I ran PBE+U calculations in VASP for 15 crystals of three elements, and the table collects the resulting formation energy, net spin moment per atom and band gap on the k-point mesh. Gaps under 0.1 eV are given as zero.

```
crystal,formation energy (eV/atom),net moment per atom (μB),gap on the k-point mesh (eV)
EuAl2Co3 (P6/mmm),-0.204,0.847,0.0
Co5SbO8 (R-3m),-1.506,0.143,0.0
MnAg6O4 (P4_2/nmc),-0.555,0.000,0.0
Gd2Co12P7 (P-6),-0.786,0.912,0.0
EuGaBi4 (Pnma),-0.252,1.200,0.0
GdCu9Sn4 (I4/mcm),-0.122,0.515,0.0
Fe3NiO6 (Pc),-1.502,0.000,0.1
V3SbF12 (Im-3m),-3.024,0.375,1.4
Fe7SbO12 (Cm),-1.594,0.250,1.5
CrGeO3 (P-1),-2.022,0.000,1.5
CaCo2O3 (Pmmn),-1.856,0.000,1.7
Li5NiF8 (C2/m),-2.847,0.214,1.8
CsMn2F5 (Imma),-2.899,0.000,2.1
Mg7Mn5O12 (P3m1),-2.594,0.208,2.3
RbNiF3 (P6_3/mmc),-2.646,0.000,5.6
```

Splitting the table helps here: the 4 crystals that contain fluorine average 2.7 eV in band gap on the k-point mesh, the others 0.6 eV. The band gap on the k-point mesh and the formation energy broadly run in opposite directions here. A larger band gap on the k-point mesh usually means a lower formation energy, though not in every case. Mg7Mn5O12 and V3SbF12 are a case where the trend breaks. Although Mg7Mn5O12 has the larger band gap on the k-point mesh, at 2.3 eV versus 1.4 eV, its formation energy is higher, at −2.594 eV/atom versus −3.024 eV/atom. CsMn2F5 and RbNiF3 break the pattern as well. Although RbNiF3 has the larger band gap on the k-point mesh (5.6 eV, compared with 2.1 eV for CsMn2F5), its formation energy of −2.646 eV/atom is higher than the −2.899 eV/atom of CsMn2F5.